Crystals that contain lead: elastic constant C44 and reflectance at 589 nm

The table lists 7 crystals that contain lead. For each crystal it gives the elastic constant C44 and reflectance at 589 nm. All values were calculated with PBEsol in VASP 6.6.1.

| crystal | structure | C44 (GPa) | reflectance at 589 nm (%) |
|---|---|---|---|
| TaAlPb2O6 | P4/mmm | 109 | 23.23 |
| PbTiO3 | cubic perovskite | 101 | 29.73 |
| SnPbO3 | cubic perovskite | 79 | 21.35 |
| PbO2 | rutile | 44 | 20.90 |
| SiPb6O8 | F-43m | 28 | 20.46 |
| NbPbO3 | cubic perovskite | 10 | 18.73 |
| MgPb2SeS2 | I4/mmm | 7 | 43.95 |

TaAlPb2O6 has the highest elastic constant C44 in the table, at 109 GPa. MgPb2SeS2 has the lowest, at 7 GPa. The elastic constant C44 and the reflectance at 589 nm seem unrelated in this set.